**Calculated band gaps of crystals that contain rubidium**

Below are the band gaps of 16 crystals that contain rubidium. These were computed, not measured. We used B3LYP as run in VASP. Before these calculations, the structures were relaxed with PBEsol. Unlike the other columns, the mean atomic mass was not computed. It was derived from the formula.

```
crystal              band gap (eV)  mean atomic mass (u)
CsRbScTlCl6 (F-43m)            4.8                    68
RbBiS2 (R-3m)                  2.5                    90
Rb2CdI2Cl2 (I4/mmm)            3.8                    87
RbBiTe2 (R-3m)                 2.0                   137
RbCaI3 (Pnma)                  4.9                   101
Rb2CdI4 (I4/mmm)               2.9                   113
RbLiIBr (R3m)                  5.0                    75
Rb2ScTlCl6 (Fm-3m)             4.8                    63
Rb2CdI3Cl (Immm)               3.2                   100
RbPbI2Br (Pmmm)                3.3                   125
RbPbI2Br (P4/mmm)              2.4                   125
RbBiSe2 (R-3m)                 2.1                   113
RbSrI3 (Pnma)                  5.1                   111
Rb2CdICl3 (Immm)               3.9                    74
RbCdH2I3O (Cc)                 4.0                    75
RbTcO4 (I4_1/a)                5.2                    41
```

Mean atomic mass and band gap tended to move in opposite directions. A higher mean atomic mass usually came with a smaller band gap. The tendency failed for RbSrI3 and Rb2CdICl3. RbSrI3 had a higher mean atomic mass (111 u against 74 u). But its band gap of 5.1 eV was larger than the 3.9 eV of Rb2CdICl3. Likewise, RbCaI3 did not follow the pattern when set against Rb2CdI2Cl2. Its mean atomic mass was higher: 101 u compared with 87 u. Its band gap was nevertheless larger: 4.9 eV compared with 3.8 eV. RbTcO4 had the largest band gap in the table, 5.2 eV. RbBiTe2 had the smallest, 2.0 eV. The mean band gap was 2.2 eV for the 3 crystals that contain bismuth. It was 4.1 eV for all other crystals. Compare Rb2CdI4 with RbSrI3. Their mean atomic mass values were close, 113 u and 111 u. Their band gap values, 2.9 eV and 5.1 eV, were clearly apart.